For 15 crystals of three elements, this entry gives elastic constant C11 and volume per atom as obtained from PET-OMat-S calculations in UPET 0.3.1.

```
crystal	structure	C11 (GPa)	volume per atom (Å³)
Fe5Co3Ni2	P4/mmm	201	11.438
CoNi2Ru	R-3m	388	11.767
CoNiRu2	R-3m	420	12.437
WMoC	P3m1	465	12.632
Nb2SiC	R-3m	251	14.403
GdGa8Ru4	I4/mmm	214	16.267
Cd2Cu2N	P4/mmm	164	16.282
FeMo4S8	F-43m	111	18.021
Ta6GeSn	Pm-3	258	18.157
Cu4Te3Se	P-6m2	84	19.895
CdCuSb	half-Heusler	103	21.541
Mn2SeS	P3m1	75	24.285
SiGe2Pb	R3m	77	27.304
K3SeF	Pm-3m	49	27.712
Cd2SeS	P3m1	71	27.997
```

In most cases, a crystal whose volume per atom is larger has a lower elastic constant C11. WMoC runs against this tendency: its volume per atom of 12.632 Å³ is larger than that of Fe5Co3Ni2 (11.438 Å³), yet its elastic constant C11, 465 GPa, is higher than the 201 GPa of Fe5Co3Ni2.